**Survey of ionisation energy and minimum direct gap across films that contain tin**

The 8 films that contain tin considered here were each calculated with r2SCAN, using GPAW, and their ionisation energy and minimum direct gap are collected in the table. The crystal structures used in these calculations had previously been relaxed with PBEsol.

\begin{tabular}{lrrrr}
\hline
crystal & crystal structure & film & ionisation energy (eV) & minimum direct gap (eV) \\
\hline
SnPb2TeSe2(100) & Immm & 4.3 Å & 4.2 & 0.80 \\
GeSn(110) & zinc blende & 4.3 Å, H-capped & 5.0 & 2.17 \\
Cu2SnS3(010) & Cc & 11.4 Å & 5.1 & 0.27 \\
SiGe2Sn(11-20) & R3m & 4.1 Å, H-capped & 5.1 & 2.26 \\
Si5Sn(11-20) & P3m1 & 4.0 Å, H-capped & 5.2 & 2.32 \\
Sn2IF3(110) & Cmcm & 8.1 Å & 5.7 & 3.14 \\
TiSnSe4(110) & Imma & 7.8 Å & 5.9 & 0.45 \\
GeSnO4(010) & Cmmm & 16.4 Å & 7.6 & 1.41 \\
\hline
\end{tabular}

For the crystals listed, minimum direct gap and ionisation energy appear to be unrelated, at least in any clear way. Of all entries, Sn2IF3(110) has the largest minimum direct gap and Cu2SnS3(010) the smallest minimum direct gap, at 3.14 eV and 0.27 eV respectively.